## Mean nearest-neighbour distance, minimum direct gap and ionisation energy of single layers

The values of mean nearest-neighbour distance, minimum direct gap and ionisation energy shown here for 7 single layers were obtained from calculations with PBE, run in ABINIT 10.8.3.

| crystal | mean nearest-neighbour distance (Å) | minimum direct gap (eV) | ionisation energy (eV) |
|---|---|---|---|
| PbO2 | 2.24 | 1.6 | 8.07 |
| TiSn2S6 | 2.51 | 0.6 | 6.76 |
| HfSnS4 | 2.57 | 0.9 | 6.61 |
| GeO | 2.10 | 2.2 | 5.45 |
| BAs | 1.95 | 0.8 | 4.90 |
| MoTe2 | 2.74 | 1.1 | 4.84 |
| SnS | 2.58 | 1.3 | 4.48 |

Within this set, there is no evident tendency linking minimum direct gap with ionisation energy.